# Silicon vacancies: outward shift of the neighbours and maximum shift of a host atom

Recorded below are the outward shift of the neighbours and maximum shift of a host atom of 10 silicon vacancies. Every value was calculated with Tersoff using LAMMPS 22 Jul 2025.

\begin{tabular}{lrrrr}
\hline
crystal & crystal structure & defect & mean outward shift of neighbours (Å) & max. shift of a host atom (Å) \\
\hline
Si11Ge3 & R3m & Si vacancy (site 5 of 11), cell of 41 atoms & -0.59 & 2.472 \\
SiGe7 & Amm2 & Si vacancy, cell of 31 atoms & 0.14 & 0.147 \\
SiGe & Imm2 & Si vacancy, −1\% biaxial strain in the (001) plane, cell of 31 atoms & 0.11 & 0.289 \\
SiGe2 & P3m1 & Si vacancy (site 2 of 4), cell of 35 atoms & 0.15 & 0.160 \\
Si5Ge3 & R3m & Si vacancy (site 5 of 5), cell of 31 atoms & 0.19 & 0.204 \\
Si7Ge & Cm & Si vacancy (site 5 of 7), cell of 31 atoms & 0.57 & 1.047 \\
Si3Ge & Pm & Si vacancy (site 3 of 9), cell of 23 atoms & 0.15 & 0.220 \\
Si7C & P-4m2 & Si vacancy (site 2 of 4), cell of 31 atoms & 0.10 & 0.102 \\
Si7Ge5 & P3m1 & Si vacancy (site 6 of 7), cell of 35 atoms & -0.59 & 2.457 \\
Si4Ge & Cm & Si vacancy (site 7 of 8), cell of 29 atoms & 0.22 & 0.226 \\
\hline
\end{tabular}

The Si vacancy in Si11Ge3 shows the largest maximum shift of a host atom in the table (2.472 Å), the Si vacancy in Si7C the smallest (0.102 Å). Whether the outward shift of the neighbours is high or low tells little about the maximum shift of a host atom of these crystals.